**Survey of crystals of space group P-3m1 that contain bismuth: formation energy, band gap and lattice parameter a**

Each of the 6 crystals of space group P-3m1 that contain bismuth in the table has its formation energy, band gap and lattice parameter a from a calculation with PBE, run in the unnamed plane-wave code.

| crystal | formation energy (eV/atom) | band gap (eV) | a (Å) |
|---|---|---|---|
| La2Al3BiO9 | -2.8406 | 2.873 | 5.3836 |
| Pb3Bi2 | 0.0274 | 0.000 | 5.3608 |
| Hg3Bi2 | 0.1186 | 0.000 | 4.6594 |
| LaAl2BiO6 | -2.4642 | 2.259 | 3.6596 |
| LaGa2BiO6 | -1.9820 | 2.252 | 3.7558 |
| Sn3Bi2 | 0.1040 | 0.000 | 5.2988 |

The lattice parameter a ranges from 3.6596 Å for LaAl2BiO6 to 5.3836 Å for La2Al3BiO9. Knowing the formation energy of a crystal here says little about its lattice parameter a. The 3 crystals that contain lanthanum have a mean lattice parameter a of 4.2663 Å, the others one of 5.1063 Å. As a rule, PBE gives band gaps below the measured ones. Calculations of this kind do not show whether all of these crystals can be made. Some of them exist only on paper.